## Electron affinity, band gap and surface energy for a set of films with (010) faces

Using VASP 6.6.1 with r2SCAN, we calculated the electron affinity, band gap and surface energy of 14 films with (010) faces. The results are tabulated here.

| crystal | crystal structure | film | electron affinity (eV) | band gap (eV) | surface energy (J/m²) |
|---|---|---|---|---|---|
| KClO3(010) | P2_1/m | 16.8 Å | 1.256 | 5.74 | 0.24 |
| PbF2(010) | Pnma | 7.7 Å | 1.886 | 4.97 | 0.31 |
| BaCSNCl(010) | P2_1/m | 9.3 Å | 1.423 | 4.51 | 0.31 |
| Li3Al2GaO6(010) | C2/m | 4.3 Å | 2.592 | 3.08 | 2.39 |
| ScAlN2(010) | Pna2_1 | 13.7 Å | 1.714 | 3.06 | 1.91 |
| Zn3SeS2(010) | Imm2 | 17.3 Å | 3.562 | 2.46 | 0.55 |
| K4HfCS6(010) | Imm2 | 11.3 Å | 3.007 | 2.08 | 0.24 |
| Pb3Se2S(010) | Immm | 12.1 Å | 3.154 | 1.48 | 0.19 |
| Sc4InN5(010) | Immm | 4.5 Å | 2.502 | 1.45 | 1.21 |
| PbO2(010) | Pbcn | 5.9 Å | 6.936 | 0.74 | 1.04 |
| Al4GaAsP4(010) | Cm | 5.8 Å | 5.022 | 0.70 | 1.04 |
| Al3Sb2As(010) | Imm2 | 6.4 Å | 4.956 | 0.44 | 0.72 |
| AlGaIn2Sb4(010) | Cm | 6.8 Å | 4.531 | 0.36 | 0.53 |
| FeAsSe(010) | P2_1/c | 5.8 Å | 4.647 | 0.28 | 1.10 |

The largest band gap in the table belongs to KClO3(010) (5.74 eV), the smallest to FeAsSe(010) (0.28 eV). A larger band gap mostly goes with a smaller electron affinity, though not in every case. For Zn3SeS2(010) and Sc4InN5(010), the trend is reversed: 2.46 eV against 1.45 eV in band gap, but 3.562 eV against 2.502 eV in electron affinity, so the electron affinity of Zn3SeS2(010) is larger. An additional deviation involves PbO2(010) and AlGaIn2Sb4(010). Despite a larger band gap of 0.74 eV against 0.36 eV for AlGaIn2Sb4(010), PbO2(010) has an electron affinity of 6.936 eV, which is larger than the value of 4.531 eV for AlGaIn2Sb4(010). On average, band gap is 0.47 eV for the 3 crystals that contain arsenic and 2.72 eV for the rest.